This data set holds 13 indium-doped crystals with their maximum gap near the Fermi level and substitution energy, all calculated with PBE using CP2K.

| crystal | crystal structure | defect | max. gap near the Fermi level (eV) | substitution energy (eV) |
|---|---|---|---|---|
| ZnHg2Te3 | C2 | In-doped, cell of 24 atoms | 0.216 | 0.143 |
| Si13Ge3 | Cm | In-doped, cell of 32 atoms | 0.285 | 1.321 |
| Ga2NiS4 | – | In-doped, sheet, cell of 28 atoms | 0.294 | 0.594 |
| HgTe | P3_121 | In-doped, cell of 24 atoms | 0.413 | 0.020 |
| Si7Ge3 | C2 | In-doped, cell of 30 atoms | 0.552 | 1.304 |
| TiMn2SnO6 | R3 | In-doped, cell of 40 atoms | 0.717 | 4.746 |
| Cd6SeS5 | P3m1 | In-doped, cell of 36 atoms | 0.806 | 0.615 |
| HfGeSn2N4 | Cm | In-doped, cell of 32 atoms | 1.407 | 1.443 |
| TiSnPb2O6 | P4mm | In-doped, cell of 40 atoms | 1.415 | 0.774 |
| SiC | P6_3mc | In-doped, cell of 32 atoms | 1.724 | 4.562 |
| HfGeO4 | Cmmm | In-doped, cell of 24 atoms | 2.019 | 1.548 |
| BaTiO3 | R3m | In-doped, cell of 35 atoms | 2.653 | 6.541 |
| Si3Ge3N8 | Cc | In-doped, cell of 28 atoms | 2.961 | 2.831 |

- Where the substitution energy was higher, the maximum gap near the Fermi level was mostly larger too.
- In-doped Si13Ge3 and In-doped Cd6SeS5 did not fit this. The substitution energy of In-doped Si13Ge3 was higher (1.321 eV against 0.615 eV), but its maximum gap near the Fermi level, 0.285 eV, was smaller than the 0.806 eV of In-doped Cd6SeS5.
- In-doped TiMn2SnO6 compared with In-doped TiSnPb2O6 is an exception too. Although the substitution energy of In-doped TiMn2SnO6 is higher (4.746 eV against 0.774 eV), its maximum gap near the Fermi level is smaller: 0.717 eV against 1.415 eV.
- The maximum gap near the Fermi level was largest for In-doped Si3Ge3N8 and smallest for In-doped ZnHg2Te3, with values of 2.961 eV and 0.216 eV.